This table covers 9 films with (100) faces. It gives their band gap, electron affinity and ionisation energy, calculated with RPBE. The program was SIESTA 5.4.2. Before these calculations, the structures were relaxed with PBEsol.

\begin{tabular}{lrrrrr}
\hline
crystal & crystal structure & film & band gap (eV) & electron affinity (eV) & ionisation energy (eV) \\
\hline
NaZnSb(100) & P4/nmm & 8.8 Å & 0.45 & 2.651 & 3.096 \\
YSc2InN4(100) & I-4m2 & 11.6 Å & 1.07 & 2.221 & 3.290 \\
KAg2SbTe4(100) & I-42m & 7.3 Å & 0.47 & 3.501 & 3.969 \\
Si3Ge2(100) & C2/m & 9.8 Å, H-capped & 1.12 & 3.360 & 4.478 \\
ZnCdHgTe3(100) & Imm2 & 6.7 Å & 1.53 & 3.409 & 4.940 \\
GaInN2(100) & Pmn2\_1 & 6.7 Å & 1.11 & 4.111 & 5.219 \\
ZrO2(100) & P4\_2/nmc & 7.2 Å & 3.44 & 2.079 & 5.515 \\
Al2GaN3(100) & Cmc2\_1 & 14.1 Å & 2.95 & 2.765 & 5.718 \\
TiGeO4(100) & Cmmm & 12.8 Å & 1.59 & 5.794 & 7.381 \\
\hline
\end{tabular}

The largest band gap belongs to ZrO2(100), at 3.44 eV. The smallest band gap belongs to NaZnSb(100), at 0.45 eV. As a rule, the ionisation energy is higher where the band gap is larger. The rule is not strict. An exception: ZrO2(100) has a larger band gap than TiGeO4(100) (3.44 eV against 1.59 eV). Its ionisation energy is lower all the same (5.515 eV against 7.381 eV).